Calculated values of defect formation energy and maximum shift of a host atom for 16 point defects in crystals that contain copper follow. Method: SevenNet-l3i5. Program: SevenNet 0.13.0.

```
crystal     crystal structure                                              defect  defect formation energy (eV)  max. shift of a host atom (Å)
YCu4Au                  F-43m                  Y-on-Cu antisite, cell of 24 atoms                         1.373                           0.13
CaCu2O3                  Pmmn                        Ca vacancy, cell of 23 atoms                         6.644                           0.41
Cu                   P6_3/mmc                    B interstitial, cell of 37 atoms                         1.667                           0.17
Mn2Cu2SbAs               P4mm                        As vacancy, cell of 23 atoms                         1.252                           2.16
CuAsH2O4               Pna2_1           H vacancy (site 1 of 2), cell of 31 atoms                         0.554                           0.71
Ba2LuCu3O6             P4/mmm                   Lu interstitial, cell of 49 atoms                        -1.092                           0.83
ZnCu2O4              I4_1/amd                 Zn-on-Cu antisite, cell of 28 atoms                        -0.974                           0.13
Cu2O                    Pn-3m                    H interstitial, cell of 25 atoms                         1.029                           0.18
Cu6SnO8                 Fm-3m                        Cu vacancy, cell of 29 atoms                         1.394                           0.21
Al4CuPt                  R-3m                   Cu interstitial, cell of 25 atoms                        -0.347                           0.16
Al2NiCuPt                P3m1                        Cu vacancy, cell of 29 atoms                         0.942                           0.13
Al2Cu                  I4/mcm                 Cu-on-Al antisite, cell of 24 atoms                         0.589                           0.25
Zr2CuSb3                P-4m2          Sb vacancy (8-fold site), cell of 23 atoms                         2.402                           0.38
Ba2CuHgO4              P4/mmm                   Hg interstitial, cell of 33 atoms                         1.717                           0.20
AlCu3                   Fm-3m  Al-on-Cu antisite (next to 8 Cu), cell of 32 atoms                        -0.606                           0.05
Cu2AuSn                  Amm2          Sn vacancy (site 2 of 2), cell of 31 atoms                         0.339                           1.74
```

No trend links the defect formation energy to the maximum shift of a host atom among the listed crystals. For the Ca vacancy in CaCu2O3 the defect formation energy is 6.644 eV, the highest defect formation energy listed. For the Lu interstitial in Ba2LuCu3O6 it is -1.092 eV, the lowest defect formation energy listed. Neutral defects only. The reference for exchanged atoms is the pure elements.